**Crystals of space group P6/mmm and their calculated density and volume per atom**

The table below lists the density and volume per atom of 10 crystals of space group P6/mmm, all calculated with PBEsol in VASP.

| crystal | density (g/cm³) | volume per atom (Å³) |
|---|---|---|
| YN2 | 5.9 | 10.94 |
| CoSi | 5.9 | 12.19 |
| LaNi2Cu3 | 8.6 | 14.38 |
| Ag | 10.5 | 16.98 |
| Au | 18.8 | 17.38 |
| La2O3 | 4.8 | 22.34 |
| LaGa2 | 6.7 | 23.08 |
| ZrTl2 | 11.8 | 23.48 |
| Sb | 7.6 | 26.47 |
| BaSn5 | 6.9 | 29.14 |

At one end of the range stands BaSn5, whose volume per atom of 29.14 Å³ is the largest in the table, and at the other end YN2, with 10.94 Å³. Across these entries, the volume per atom does not follow the density in any recognizable way. Mass and volume combine into density in a simple way: the mean atomic mass divided by the volume per atom, which for u and Å³ becomes g/cm³ after multiplication by 1.6605.